Results for crystals that contain phosphorus: density and volume per atom

The table lists density and volume per atom for 15 crystals that contain phosphorus, calculated with PBE in the unnamed plane-wave code. The mean atomic mass depends only on the formula of a crystal and is therefore not part of the calculated results.

| crystal | mean atomic mass (u) | density (g/cm³) | volume per atom (Å³) |
|---|---|---|---|
| BiP2 (R-3m) | 90 | 5.46 | 27.44 |
| BiP (P4/mmm) | 120 | 7.41 | 26.89 |
| InP (P4mm) | 73 | 4.52 | 26.79 |
| InP (zinc blende) | 73 | 4.58 | 26.46 |
| BiP (rock salt) | 120 | 7.97 | 25.00 |
| Sb2P3H (P-4m2) | 56 | 3.76 | 24.84 |
| As3P (R3) | 64 | 4.56 | 23.29 |
| Ge5P (I4/mmm) | 66 | 4.71 | 23.14 |
| Li3Si5P (P6/mmm) | 21 | 1.54 | 22.95 |
| GaP (CsCl type) | 50 | 4.99 | 16.75 |
| SiP5 (P6/mmm) | 30 | 3.19 | 15.87 |
| BP2 (P-3m1) | 24 | 2.75 | 14.67 |
| BeB2P3 (Amm2) | 21 | 2.45 | 13.96 |
| FeP3 (Cu3Au type) | 37 | 4.68 | 13.19 |
| BP3 (Cu3Au type) | 26 | 3.43 | 12.55 |

There is a general tendency for a larger volume per atom to go with a higher mean atomic mass. The comparison of Li3Si5P with FeP3 runs against the tendency: the volume per atom of Li3Si5P is larger (22.95 Å³ against 13.19 Å³), whereas its mean atomic mass is lower (21 u against 37 u). BiP (P4/mmm) and InP (zinc blende) have nearly the same volume per atom (26.89 Å³ and 26.46 Å³), yet their mean atomic masses differ clearly: 120 u and 73 u. Averaged over the 3 crystals that contain boron, the volume per atom is 13.73 Å³, while the remaining crystals average 22.72 Å³.